# Table of crystals of space group P6_3/mmc with minimum direct gap and maximum zone-centre phonon frequency without LO shift

Below are 9 crystals of space group P6_3/mmc with their minimum direct gap and maximum zone-centre phonon frequency without LO shift. All values are calculated: r2SCAN+rVV10, run in the unnamed plane-wave code.

| crystal | minimum direct gap (eV) | max. phonon at Γ, no LO shift (cm⁻¹) |
|---|---|---|
| WTe2 | 1.1 | 247.08 |
| MoS2 | 1.7 | 473.59 |
| MoSe2 | 1.5 | 355.09 |
| WS2 | 1.9 | 442.48 |
| InTe | 0.8 | 206.48 |
| HfSe2 | 1.1 | 236.32 |
| InCuO2 | 1.2 | 734.50 |
| MoTe2 | 1.1 | 293.24 |
| WSe2 | 1.6 | 310.17 |

The minimum direct gap ranges from 0.8 eV for InTe to 1.9 eV for WS2. Where the maximum zone-centre phonon frequency without LO shift is higher, the minimum direct gap is mostly larger as well. Compare InCuO2 and WS2. The maximum zone-centre phonon frequency without LO shift of InCuO2 is higher (734.50 cm⁻¹ against 442.48 cm⁻¹), but its minimum direct gap, 1.2 eV, is smaller than that of WS2, 1.9 eV. MoS2 1.7 eV, MoSe2 1.5 eV, MoTe2 1.1 eV: one element moves down the periodic table, and the minimum direct gap goes down at each step.